### Crystals of space group C2/m that contain antimony: longitudinal speed of sound, Poisson's ratio and formation energy

We ran MACE-MPA-0 calculations in MACE for 7 crystals of space group C2/m that contain antimony, and the table gives their longitudinal speed of sound, Poisson's ratio and formation energy.

| crystal | longitudinal speed of sound (km/s) | Poisson's ratio | formation energy (eV/atom) |
|---|---|---|---|
| Sb4Te3Se3 | 2.462 | 0.2617 | -0.20 |
| MnSb4 | 3.126 | 0.2249 | 0.03 |
| SrCaCd4Sb4 | 3.122 | 0.3457 | -0.49 |
| TiRuSb2O6 | 5.081 | 0.3637 | -1.50 |
| Li2ScSbS4 | 5.083 | 0.2709 | -1.21 |
| Na4PtRuSb4 | 2.816 | 0.3333 | -0.24 |
| LaYRu4Sb4 | 4.229 | 0.3678 | -0.48 |

The formation energy and the longitudinal speed of sound tend to move in opposite directions: a higher formation energy usually comes with a lower longitudinal speed of sound. The tendency does not hold for MnSb4 and Na4PtRuSb4. The formation energy of MnSb4 is higher, at 0.03 eV/atom against -0.24 eV/atom, but its longitudinal speed of sound is higher: 3.126 km/s against 2.816 km/s. No crystal here exceeds the formation energy of MnSb4, which is 0.03 eV/atom, and none falls below that of TiRuSb2O6, which is -1.50 eV/atom.

Not all of the crystals listed here are necessarily possible to make, and calculations of this kind cannot tell. Some exist only on paper.